The table covers 18 crystals of space group I-4m2. Its columns give the formation energy, elastic constant C44 and estimated Vickers hardness, as calculated with PET-MAD-S 1.6 in UPET.

```
crystal     formation energy (eV/atom)  C44 (GPa)  estimated Vickers hardness (GPa)
B3PN2                            -0.60     300.64                                32
Ga2InN3                          -0.44     120.11                                13
GaIn2N3                          -0.26     100.20                                10
Ga5AsN4                          -0.45      78.62                                10
AlGa4P5                          -0.56      63.34                                 7
Al2GaAsP2                        -0.62      59.12                                 7
Al3AsP2                          -0.69      58.96                                 7
AlGa2As2P                        -0.52      54.59                                 6
AlGa4As5                         -0.48      51.74                                 6
AlGa2As3                         -0.50      51.83                                 6
Ga3SbAs2                         -0.35      47.76                                 6
Al5Sb3As2                        -0.37      43.61                                 5
GaIn2As2P                        -0.39      41.71                                 5
GaIn2As3                         -0.38      40.31                                 5
AlIn2Sb2N                         0.04      34.10                                 4
GaIn2Sb3                         -0.22      31.21                                 4
AlIn2Sb2As                       -0.28      31.56                                 3
In5Sb4As                         -0.25      29.68                                 3
```

Crystals with a higher formation energy mostly have a lower elastic constant C44. GaIn2N3 and AlGa4As5 are an exception. GaIn2N3 has the higher formation energy (-0.26 eV/atom against -0.48 eV/atom). Yet its elastic constant C44 is higher, at 100.20 GPa against 51.74 GPa.